Values of band gap and maximum zone-centre phonon frequency without LO shift in a set of crystals that contain gallium

For 7 crystals that contain gallium, the band gap and maximum zone-centre phonon frequency without LO shift were calculated with r2SCAN+rVV10 using the unnamed code, and the results are collected below.

```json
[
  {"crystal": "GaIn2Sb2As (P3m1)", "band gap (eV)": 0.0, "max. phonon at Γ, no LO shift (cm⁻¹)": 216.1},
  {"crystal": "GaInTe2 (P6_3mc)", "band gap (eV)": 0.5, "max. phonon at Γ, no LO shift (cm⁻¹)": 248.5},
  {"crystal": "Ga3BiTe2Se4 (Cm)", "band gap (eV)": 0.0, "max. phonon at Γ, no LO shift (cm⁻¹)": 288.6},
  {"crystal": "GaS (R-3m)", "band gap (eV)": 1.9, "max. phonon at Γ, no LO shift (cm⁻¹)": 365.8},
  {"crystal": "GaAsP2Se6 (R3)", "band gap (eV)": 0.7, "max. phonon at Γ, no LO shift (cm⁻¹)": 471.4},
  {"crystal": "YGa2N3 (P-3m1)", "band gap (eV)": 1.6, "max. phonon at Γ, no LO shift (cm⁻¹)": 641.3},
  {"crystal": "GaInO3 (R-3)", "band gap (eV)": 2.5, "max. phonon at Γ, no LO shift (cm⁻¹)": 667.1}
]
```

In most cases, the higher the maximum zone-centre phonon frequency without LO shift, the larger the band gap. Compared with GaInTe2, Ga3BiTe2Se4 has a higher maximum zone-centre phonon frequency without LO shift (288.6 cm⁻¹ versus 248.5 cm⁻¹) and yet a smaller band gap (0.0 eV versus 0.5 eV).